**Density of states near the Fermi level, mean nearest-neighbour distance and work function of films with (001) faces: calculated values**

The table lists the density of states near the Fermi level, mean nearest-neighbour distance and work function of 13 films with (001) faces, as calculated with r2SCAN in the unnamed code.

```
crystal,crystal structure,film,DOS within 0.2 eV of the Fermi level (states/eV per atom),mean nearest-neighbour distance (Å),work function (eV)
IrO2(001),Pa-3,9.7 Å,0.7,1.9499,5.52
CuAsS(001),Pnma,10.7 Å,0.4,2.2189,4.99
HfTa2C3(001),Immm,19.2 Å,0.3,2.2194,4.17
Fe(001),fcc,3.4 Å,0.8,2.4121,4.98
CrAl(001),P4/nmm,11.6 Å,0.3,2.4912,3.35
Ni3Sn2(001),Pnma,12.3 Å,0.6,2.5094,4.68
TiSi2(001),–,"11 Å, Ti at the surface",0.5,2.5108,3.65
Cu3Sn(001),–,"10 Å, Sn at the surface",0.4,2.5699,4.43
ZrAlCu(001),–,"11 Å, Al at the surface",0.4,2.6717,4.05
TaW2Mo(001),–,"9 Å, Ta at the surface",0.7,2.6852,4.81
CuAg2(001),–,"12 Å, Cu at the surface",0.2,2.7091,4.27
Pd(001),fcc,11.7 Å,2.0,2.7508,5.11
Al(001),fcc,12.1 Å,0.4,2.8140,4.27
```

For Pd(001) a density of states near the Fermi level of 2.0 states/eV per atom was obtained, the highest in the set, and for CuAg2(001) one of 0.2 states/eV per atom, the lowest. Where the density of states near the Fermi level is higher, the work function is mostly larger too. One exception is given by TiSi2(001), whose density of states near the Fermi level (0.5 states/eV per atom) is higher than that of CuAg2(001) (0.2 states/eV per atom) while its work function (3.65 eV) is smaller than that of CuAg2(001) (4.27 eV).